### Crystals that contain niobium: elastic constant C44, transverse speed of sound and volume per atom

Below you will find 9 crystals that contain niobium, together with their elastic constant C44, transverse speed of sound and volume per atom. These numbers were calculated using UPET and PET-OMat-S. Unlike the other columns, the mean atomic mass is simply worked out from the formula of each crystal.

\begin{tabular}{lrrrr}
\hline
crystal & C44 (GPa) & transverse speed of sound (km/s) & mean atomic mass (u) & volume per atom (Å³) \\
\hline
NbW8 (I4/mmm) & 114 & 2.7 & 173.7 & 16.37 \\
Nb2PbC (P6\_3/mmc) & 71 & 2.7 & 101.3 & 16.70 \\
Hf4NbN5 (I4/mmm) & 90 & 3.2 & 87.7 & 11.55 \\
Nb3AlRu2 (P4/mmm) & 83 & 2.8 & 84.6 & 16.52 \\
Hf3Nb2N5 (R-3m) & 172 & 3.3 & 79.1 & 11.41 \\
Hf2Nb3N5 (P-6m2) & 155 & 4.2 & 70.6 & 11.42 \\
TaNb4C5 (P-6m2) & 42 & 3.1 & 61.3 & 11.72 \\
NbMo2CN2 (P3m1) & 168 & 4.7 & 54.1 & 10.61 \\
Sr2NbAlO6 (P4/mmm) & 105 & 4.5 & 39.1 & 12.46 \\
\hline
\end{tabular}

In most cases, a crystal whose volume per atom is larger has a lower elastic constant C44. Compared with Hf4NbN5, NbW8 has the larger volume per atom (16.37 Å³ against 11.55 Å³), yet its elastic constant C44 of 114 GPa is higher than the 90 GPa of Hf4NbN5. The same thing happens with Nb3AlRu2 and TaNb4C5. Although Nb3AlRu2 has a larger volume per atom than TaNb4C5 (16.52 Å³ versus 11.72 Å³), its elastic constant C44 is higher (83 GPa versus 42 GPa). Among the crystals in the table, 4 contain nitrogen. Their mean elastic constant C44 is 146 GPa, whereas the mean for the others is 83 GPa. The highest elastic constant C44 in this table is that of Hf3Nb2N5, 172 GPa, while the lowest is that of TaNb4C5, 42 GPa. Two crystals can share nearly the same volume per atom and still differ in elastic constant C44: Hf4NbN5 has 11.55 Å³ and 90 GPa, while Hf2Nb3N5 has 11.42 Å³ and 155 GPa.